Here we list lattice parameter a, band gap and density for 13 crystals with the cubic perovskite structure. The calculations used WC and were run in Quantum ESPRESSO 7.5.

```
crystal   a (Å)  band gap (eV)  density (g/cm³)
KZnF3    4.0555           3.65             4.02
TiGeO3   3.8429           2.00             4.93
SrTiO3   3.8966           1.85             5.15
SrZrO3   4.1354           3.30             5.33
SrNbO3   4.0250           0.00             5.82
BaZrO3   4.1874           3.16             6.25
YCuO3    3.7405           0.00             6.36
SrRuO3   3.9173           0.00             6.54
BaVO3    3.9108           0.00             6.56
LaAlO3   3.7805           3.41             6.57
LaCuO3   3.8277           0.00             7.42
SrHfO3   4.1110           3.77             7.51
BaPbO3   4.2723           0.00             8.36
```

Knowing the band gap of a crystal here does not help predict its density. The 3 crystals that contain barium have a mean density of 7.06 g/cm³. The others have a mean of 5.96 g/cm³. Replacing one element by the next one down its group raises the density each time: SrTiO3 5.15 g/cm³, SrZrO3 5.33 g/cm³, SrHfO3 7.51 g/cm³. Among these crystals, the density of BaPbO3 is highest, at 8.36 g/cm³. The density of KZnF3 is lowest, at 4.02 g/cm³.